## Table of volume per atom and density: crystals that contain platinum

We calculated the volume per atom and density of 9 crystals that contain platinum with PBEsol in VASP 6.6.1 and give the results in the table. The mean atomic mass needs no calculation of the crystal. It is fixed by the chemical formula.

| crystal | volume per atom (Å³) | mean atomic mass (u) | density (g/cm³) |
|---|---|---|---|
| MnPtO3 (R3c) | 10.9 | 59.6 | 9.105 |
| Pt2SiO4 (spinel) | 11.3 | 68.9 | 10.129 |
| CoNiPt2Si4 (Pm) | 13.2 | 77.5 | 9.762 |
| NiPd3Pt2Si3 (Pm) | 13.7 | 94.7 | 11.482 |
| Al3CoAgPt (P4mm) | 13.8 | 73.8 | 8.855 |
| Pd3Pt2IrSi3 (Pm) | 14.2 | 109.5 | 12.770 |
| LiPdPt3 (R3m) | 14.4 | 139.7 | 16.145 |
| TiPt7Si5Ge3 (Pm) | 15.4 | 110.7 | 11.915 |
| Ag3Pt (Cmmm) | 16.2 | 129.7 | 13.307 |

Sorting by mean atomic mass roughly sorts by volume per atom as well, in the same direction. Compare CoNiPt2Si4 and Al3CoAgPt: the mean atomic mass is 77.5 u for CoNiPt2Si4 and 73.8 u for Al3CoAgPt, while the volume per atom is 13.2 Å³ and 13.8 Å³. So here the higher mean atomic mass goes with the smaller volume per atom. Of the crystals in the table, Ag3Pt has the largest volume per atom, 16.2 Å³, and MnPtO3 the smallest, 10.9 Å³.